Energy above the bulk and mean nearest-neighbour distance across single layers

We calculate the energy above the bulk and mean nearest-neighbour distance of 10 single layers with MACE-MPA-0+D3(BJ), using MACE 0.3.16, and collect the results below.

```
crystal,energy above the bulk (J/m²),mean nearest-neighbour distance (Å)
Al2SeS,0.17,2.387
SnPbI6,0.19,2.947
CrI3,0.27,2.715
Ga2SeS,0.32,2.414
ScSiSe3,0.33,2.368
ZrHf4S10,0.40,2.541
HfTiS4,0.41,2.457
InGeTe3,0.43,2.636
GeSnSb4Te8,0.49,2.967
WMoSe2S2,0.51,2.451
```

- The energy above the bulk ranges from 0.17 J/m² for Al2SeS up to 0.51 J/m² for WMoSe2S2.
- Across the table, the mean nearest-neighbour distance and the energy above the bulk vary without a clear connection.
- SnPbI6 and GeSnSb4Te8 agree closely in mean nearest-neighbour distance at 2.947 Å and 2.967 Å, but their energies above the bulk of 0.19 J/m² and 0.49 J/m² are clearly apart.